**Table: maximum gap near the Fermi level and distance to the site's neighbours of point defects in crystals that contain tungsten**

Listed below are the maximum gap near the Fermi level and distance to the site's neighbours of 10 point defects in crystals that contain tungsten, as calculated with PBE in Quantum ESPRESSO 7.5.

| crystal | crystal structure | defect | max. gap near the Fermi level (eV) | mean distance to neighbours (Å) |
|---|---|---|---|---|
| Ca2WMoO8 | I-4 | Zn-doped, cell of 24 atoms | 3.2 | 2.485 |
| ZnWO4 | P2/c | Nb-doped, cell of 24 atoms | 2.9 | 2.028 |
| Li2CuW2O8 | P-1 | 12.5% N | 2.0 | 1.933 |
| Li2ZrWO6 | R3 | 16.7% N | 1.8 | 2.227 |
| WS2 | – | Sb-doped, sheet, cell of 36 atoms | 1.5 | 2.801 |
| WMoO6 | Pc | 4.17% Cl | 1.3 | 2.466 |
| WO3 | P4/nmm | Nb-doped, cell of 32 atoms | 0.9 | 1.941 |
| HfWO5 | Pmma | Ta-doped, cell of 28 atoms | 0.8 | 1.985 |
| W3MoO12 | Pmm2 | Ta-doped, cell of 32 atoms | 0.7 | 1.946 |
| WTe2 | – | 8.33% Bi, sheet | 0.3 | 3.004 |

Of all crystals here, WTe2 with 8.33% Bi comes out with the smallest maximum gap near the Fermi level, 0.3 eV. At the other end is Zn-doped Ca2WMoO8, with 3.2 eV. There is no clear connection between the maximum gap near the Fermi level and the distance to the site's neighbours of these crystals.